What follows is a table of distance to the site's neighbours and change in volume per atom for 18 zinc-doped crystals, computed with UPET at the PET-OMat-S level.

| crystal | crystal structure | defect | mean distance to neighbours (Å) | change in volume (%) |
|---|---|---|---|---|
| AlGaBAs3 | P3m1 | Zn-doped, cell of 54 atoms | 2.40 | -0.22 |
| InAs | Imm2 | Zn-doped, +2.25% biaxial strain in the (110) plane, cell of 32 atoms | 2.55 | -0.95 |
| GaCuSeS | I2_12_12_1 | Zn-doped, cell of 32 atoms | 2.41 | -0.21 |
| AlGaAg2Se4 | I-4 | Zn-doped, cell of 32 atoms | 2.47 | 0.01 |
| Ru | fcc | Zn-doped, cell of 27 atoms | 2.74 | 0.18 |
| CaCdAu2 | Heusler | Zn-doped, cell of 32 atoms | 3.07 | -0.18 |
| Ti2Ga | P6_3/mmc | Zn-doped, cell of 36 atoms | 2.83 | 0.01 |
| AlGa2InO6 | Cm | Zn-doped, cell of 30 atoms | 1.94 | 0.96 |
| InCu3O2 | R-3m | Zn-doped, cell of 24 atoms | 1.95 | -4.27 |
| Ti | hcp | Zn-doped, cell of 36 atoms | 2.89 | -0.48 |
| Fe3NiB2 | Cmcm | Zn-doped, cell of 24 atoms | 2.53 | 1.23 |
| VAlFe2 | Heusler | Zn-doped, cell of 32 atoms | 2.53 | 1.33 |
| YGa6InN8 | P-42m | Zn-doped, cell of 32 atoms | 2.08 | 0.52 |
| LaAlO3 | Imma | Zn-doped, cell of 40 atoms | 2.06 | 2.23 |
| AlInP2 | R3m | Zn-doped, cell of 28 atoms | 2.44 | 0.13 |
| HfCo4Ge6 | I-42m | Zn-doped, cell of 33 atoms | 2.43 | -0.41 |
| CaCuP | P6_3/mmc | Zn-doped, cell of 24 atoms | 2.36 | 1.12 |
| GaIn2Sb3 | P3m1 | Zn-doped, cell of 24 atoms | 2.66 | -2.30 |

The change in volume per atom is largest for Zn-doped LaAlO3, with 2.23 %, and smallest for Zn-doped InCu3O2, with -4.27 %. There is no evident connection between the change in volume per atom and the distance to the site's neighbours of the crystals listed here. The 6 crystals that contain indium have a mean change in volume per atom of -0.98 %, compared with 0.38 % for the rest.